### Crystals of two elements: band gaps

Using FLEUR MaX-R8.1 with PW91+SOC, we calculated the band gaps of 12 crystals of two elements. Here are the numbers. We took structures that had already been relaxed with r2SCAN. Unlike the other columns, the mean atomic mass is simply worked out from the formula.

```
crystal    structure  band gap (eV)  mean atomic mass (u)
KCl        CsCl type           5.04                 37.27
TlCl       CsCl type           1.85                119.91
AlAs     zinc blende           1.37                 50.95
InCl       CsCl type           1.16                 75.13
Li3As          Fm-3m           1.15                 23.94
Li3Sb          Fm-3m           0.56                 35.65
GaAs     zinc blende           0.30                 72.32
TaC2          P6/mmm           0.00                 68.32
InAs     zinc blende           0.00                 94.87
TaP2          P6/mmm           0.00                 80.97
TaB2          P6/mmm           0.00                 67.52
Li3Bi          Fm-3m           0.00                 57.45
```

The mean atomic mass does not follow the band gap in any obvious way here. The 3 crystals that contain chlorine have a mean band gap of 2.68 eV, compared with 0.38 eV for the others. For InCl the band gap is 1.16 eV and for Li3As it is 1.15 eV, which is nearly the same. The mean atomic masses differ clearly, though, at 75.13 u and 23.94 u.